Minimum direct gap and effective hole mass across a set of crystals that contain zirconium

We calculated the minimum direct gap and effective hole mass of 9 crystals that contain zirconium with PBE, running the calculations in VASP. The table gathers the results. The structures used here were relaxed beforehand with PBEsol, another method. The mean atomic mass is listed for convenience. It is taken from the formula, not from the calculations.

| crystal | structure | minimum direct gap (eV) | mean atomic mass (u) | hole mass (mₑ) |
|---|---|---|---|---|
| MgZrTa2O8 | P2 | 3.91 | 50.5 | 2.20 |
| ZrGeO3 | Pnma | 2.22 | 42.4 | 1.73 |
| SrZr2PbO6 | I-42m | 3.45 | 57.3 | 1.69 |
| MgZrAl2O6 | P4/mmm | 2.69 | 26.5 | 0.88 |
| ZrHf2N4 | R3m | 0.94 | 72.0 | 0.63 |
| Zr2Pb3O7 | I4/mmm | 2.10 | 76.3 | 0.54 |
| ZrTiSn2O6 | P4mm | 2.35 | 47.3 | 0.49 |
| ZrSn2PbO6 | Fm-3m | 1.82 | 63.2 | 0.47 |
| ZrTiPb2O6 | P4/mmm | 1.65 | 64.9 | 0.44 |

A crystal with a larger minimum direct gap will, more often than not, also have a larger effective hole mass. Not every pair follows this rule. MgZrAl2O6 has a larger minimum direct gap than ZrGeO3 (2.69 eV against 2.22 eV), yet its effective hole mass is smaller: 0.88 mₑ against 1.73 mₑ. The largest effective hole mass belongs to MgZrTa2O8 (2.20 mₑ), the smallest to ZrTiPb2O6 (0.44 mₑ).